For 9 aluminium-doped crystals we calculated the change in volume per atom and distance to the site's neighbours with PET-OMat-S, using UPET, and collected the results in the table below.

| crystal | crystal structure | defect | change in volume (%) | mean distance to neighbours (Å) |
|---|---|---|---|---|
| Sr3GeO5 | P-43m | Al-doped, cell of 36 atoms | -0.506 | 1.784 |
| W3MoSi8 | Pmmm | Al-doped, cell of 24 atoms | 0.642 | 2.648 |
| InAu2Bi | P-6m2 | Al-doped, cell of 32 atoms | -0.990 | 2.767 |
| GaInSe3 | R32 | Al-doped, cell of 30 atoms | -0.506 | 2.609 |
| SrSi2 | P4_332 | Al-doped, cell of 24 atoms | 1.017 | 2.464 |
| Ge2Sn | P3m1 | Al-doped, cell of 24 atoms | 0.193 | 2.655 |
| W4Si5Ge3 | Amm2 | Al-doped, cell of 24 atoms | -0.150 | 2.693 |
| Bi2SeO2 | I4/mmm | Al-doped, cell of 25 atoms | -0.646 | 1.846 |
| Ni2Si | Pnma | Al-doped, cell of 24 atoms | 1.400 | 2.571 |

Of the crystals listed, Al-doped Ni2Si has the largest change in volume per atom (1.400 %) and Al-doped InAu2Bi the smallest (-0.990 %). Knowing the distance to the site's neighbours of a crystal in this table tells you little about its change in volume per atom.